# Crystals that contain tungsten: computed formation energy and volume per atom

Using SIESTA 5.4.2 with WC, the formation energy and volume per atom were calculated for 9 crystals that contain tungsten, and the table below gives the values. Derived from the formula alone, the mean atomic mass is not a calculated result.

```
crystal,structure,mean atomic mass (u),formation energy (eV/atom),volume per atom (Å³)
WMoN2,P3m1,76.95,-0.46,11.68
Al5W,P6_322,53.12,-0.16,15.25
WMoS6,P4mm,59.02,-0.13,28.77
TaWCN,Cm,97.70,-0.83,10.60
NbW,CsCl type,138.37,-0.05,16.64
WO3,Im-3,57.96,-2.19,13.87
Al4CuW,I4/mmm,59.22,-0.11,17.71
W3Mo2Si10,Fmmm,68.28,-0.47,13.47
TiWO5,Pmn2_1,44.53,-2.56,13.13
```

- A tendency can be seen for the volume per atom to be larger in crystals whose formation energy is higher.
- For WMoN2 and WO3 the tendency does not hold. With -0.46 eV/atom, the formation energy of WMoN2 is higher than the -2.19 eV/atom of WO3, yet its volume per atom, 11.68 Å³, is smaller than 13.87 Å³.
- Likewise, TaWCN has a higher formation energy than TiWO5 (-0.83 eV/atom versus -2.56 eV/atom), while its volume per atom is smaller, with 10.60 Å³ for TaWCN against 13.13 Å³ for TiWO5.
- At one end of the range lies WMoS6, with a volume per atom of 28.77 Å³. At the other lies TaWCN, with 10.60 Å³.